The table lists mean nearest-neighbour distance and surface energy for 17 films that contain carbon. All values were calculated with PET-MAD-S 1.6 in UPET 0.3.1.

| crystal | crystal structure | film | mean nearest-neighbour distance (Å) | surface energy (J/m²) |
|---|---|---|---|---|
| RuC2(100) | Pmmn | 6.4 Å | 1.6269 | 3.2 |
| LaC2(110) | I4/mmm | 5.5 Å | 1.7365 | 0.7 |
| MoSiC2(11-20) | R3m | 6.2 Å | 1.8661 | 2.1 |
| Al4C3(11-20) | R-3m | 5.0 Å | 1.9361 | 2.1 |
| TaGaC2(11-20) | R3m | 6.9 Å | 1.9779 | 2.0 |
| TiTa2C3(10-10) | P-3m1 | 5.4 Å | 2.0062 | 4.0 |
| Ta3CN2(010) | Amm2 | 18.3 Å | 2.0712 | 3.1 |
| Ti2CN(100) | Pmmn | 4.5 Å | 2.0756 | 3.8 |
| WMoC2(11-20) | P-6m2 | 5.8 Å | 2.0793 | 3.7 |
| Ta3V2C5(001) | Immm | 7.7 Å | 2.1067 | 3.7 |
| Si4GeC(010) | Imm2 | 5.4 Å | 2.1249 | 1.3 |
| W6C5(010) | C2/m | 13.7 Å | 2.1307 | 2.9 |
| TaNbC2(110) | P4/mmm | 9.0 Å | 2.1393 | 1.4 |
| HfC(0001) | P6_3/mmc | 4.6 Å | 2.1724 | 1.7 |
| HfTaC2(110) | P4/mmm | 4.6 Å | 2.1995 | 1.9 |
| Zr2HfCN2(010) | Immm | 9.2 Å | 2.2187 | 1.6 |
| ZrHf4C5(100) | C2/m | 14.1 Å | 2.2216 | 4.0 |

The largest mean nearest-neighbour distance is found for ZrHf4C5(100) (2.2216 Å), the smallest for RuC2(100) (1.6269 Å). Knowing the mean nearest-neighbour distance of a crystal here says little about its surface energy. For Ta3V2C5(001) and Si4GeC(010), the mean nearest-neighbour distance is nearly identical (2.1067 Å, 2.1249 Å), while the surface energy is clearly different (3.7 J/m², 1.3 J/m²).